# Layer spacing, energy above the bulk and mean nearest-neighbour distance for a set of sheets that contain silicon

The table below lists the layer spacing, energy above the bulk and mean nearest-neighbour distance of 14 sheets that contain silicon, calculated with PBE+D3(BJ) in GPAW 26.7.0.

| crystal | form | layer spacing (Å) | energy above the bulk (J/m²) | mean nearest-neighbour distance (Å) |
|---|---|---|---|---|
| SiGe2P3 | 2 layers | 6.28 | 0.47 | 2.319 |
| HgSiSeC | 3 layers | 6.35 | 0.45 | 2.071 |
| ZnSiCS | 3 layers | 5.91 | 0.53 | 1.956 |
| CdSiS3 | 2 layers | 9.20 | 0.41 | 2.417 |
| BeSiTeC | 3 layers | 6.27 | 0.65 | 2.020 |
| SiSeS | 4 layers | 5.89 | 0.40 | 2.374 |
| SiSnTe2S2 | 3 layers | 6.29 | 0.41 | 2.514 |
| SiPbCS | 2 layers | 7.89 | 0.24 | 2.034 |
| Si3Ge3As2P4 | 2 layers | 6.48 | 0.45 | 2.325 |
| Nb4SiTe4 | 2 layers | 8.89 | 0.50 | 2.677 |
| SiSnSe2S2 | 2 layers | 5.93 | 0.36 | 2.442 |
| SiPbAs2 | 3 layers | 8.70 | 0.27 | 2.460 |
| SiP2 | 2 layers | 6.91 | 0.46 | 2.259 |
| Si2CO2 | 3 layers | 6.25 | 0.37 | 1.726 |

Of all entries, BeSiTeC has the highest energy above the bulk at 0.65 J/m², while SiPbCS has the lowest at 0.24 J/m². Sorting by energy above the bulk does not bring the mean nearest-neighbour distances into any recognisable pattern.